Covered here: 8 crystals with the cubic perovskite structure, each with its shear modulus, mean nearest-neighbour distance and elastic constant C11 as calculated by LDA in SIESTA.

\begin{tabular}{lrrr}
\hline
crystal & shear modulus (GPa) & mean nearest-neighbour distance (Å) & C11 (GPa) \\
\hline
PbTiO3 & 108 & 2.11 & 350 \\
BaMoO3 & 114 & 2.16 & 406 \\
SrGeS3 & 32 & 2.57 & 140 \\
CsCdCl3 & 19 & 2.78 & 80 \\
CsSbO3 & 95 & 2.24 & 247 \\
BaSiO3 & 150 & 2.03 & 311 \\
CaNbO3 & 70 & 2.14 & 425 \\
NaTaO3 & 124 & 2.12 & 513 \\
\hline
\end{tabular}

In general, a higher shear modulus goes with a smaller mean nearest-neighbour distance in this table. BaMoO3 and PbTiO3 run against this tendency: BaMoO3 has the higher shear modulus of the two (114 GPa against 108 GPa), yet its mean nearest-neighbour distance is larger (2.16 Å against 2.11 Å). Among all entries, BaSiO3 shows the highest shear modulus (150 GPa) and CsCdCl3 the lowest (19 GPa).